9 crystals of space group Amm2. Columns: density, minimum direct gap and volume per atom. Values calculated with PBEsol, run in the unnamed plane-wave code.

| crystal | density (g/cm³) | minimum direct gap (eV) | volume per atom (Å³) |
|---|---|---|---|
| Al3InSb4 | 4.7 | 0.8 | 30.435 |
| Al3InAs4 | 4.3 | 1.1 | 24.062 |
| Al3InP4 | 3.1 | 1.4 | 21.588 |
| Al3InN4 | 4.5 | 1.9 | 11.644 |
| Nb6PbO16 | 5.7 | 2.3 | 12.892 |
| Ca5ZnO6 | 3.3 | 2.4 | 15.225 |
| Hf3TiO8 | 9.2 | 2.9 | 10.666 |
| Mg5ZnO6 | 3.5 | 2.9 | 11.113 |
| BaCaHf2O6 | 7.5 | 4.0 | 14.039 |

The largest minimum direct gap belongs to BaCaHf2O6 (4.0 eV) and the smallest to Al3InSb4 (0.8 eV). Where the volume per atom is larger, the minimum direct gap is mostly smaller. Counterexample: volume per atom of Ca5ZnO6 is larger than that of Al3InN4 (15.225 Å³, 11.644 Å³), yet the minimum direct gap of Ca5ZnO6 is larger (2.4 eV, 1.9 eV). Crystals that contain indium: 4, mean minimum direct gap 1.3 eV. All others: mean 2.9 eV.